For each of 7 potassium-doped crystals, we calculated the distance to the site's neighbours and change in volume per atom with HSE06, using the unnamed code, and the results are collected in the table below.

\begin{tabular}{lrrrr}
\hline
crystal & crystal structure & defect & mean distance to neighbours (Å) & change in volume (\%) \\
\hline
BaSi2 & P6/mmm & K-doped, cell of 36 atoms & 3.508 & -0.35 \\
BaGa6Ir & P4/mmm & K-doped, cell of 32 atoms & 3.465 & -0.26 \\
Ba6NO3F2 & C2/m & K-doped, cell of 36 atoms & 2.905 & 0.11 \\
SrSc2O4 & Cmcm & K-doped, cell of 42 atoms & 2.600 & 0.67 \\
MoP & WC type & K-doped, cell of 36 atoms & 2.615 & 2.94 \\
Li2O & antifluorite & K-doped, cell of 48 atoms & 2.335 & 6.51 \\
LiO & P6\_3/mmc & K-doped, cell of 32 atoms & 2.297 & 12.05 \\
\hline
\end{tabular}

The distance to the site's neighbours is largest for K-doped BaSi2 (3.508 Å) and smallest for K-doped LiO (2.297 Å). As a rule, though not without exceptions, the crystals whose distance to the site's neighbours is larger have a smaller change in volume per atom. Look at K-doped MoP and K-doped SrSc2O4 to see that the rule is not strict: K-doped MoP has a larger distance to the site's neighbours (2.615 Å against 2.600 Å), but a larger change in volume per atom (2.94 % against 0.67 %). K-doped Li2O and K-doped LiO have nearly the same distance to the site's neighbours, 2.335 Å and 2.297 Å, but clearly different values of change in volume per atom: 6.51 % and 12.05 %. Taking the mean distance to the site's neighbours of the 3 crystals that contain barium gives 3.293 Å, and the same mean for all the others gives 2.462 Å.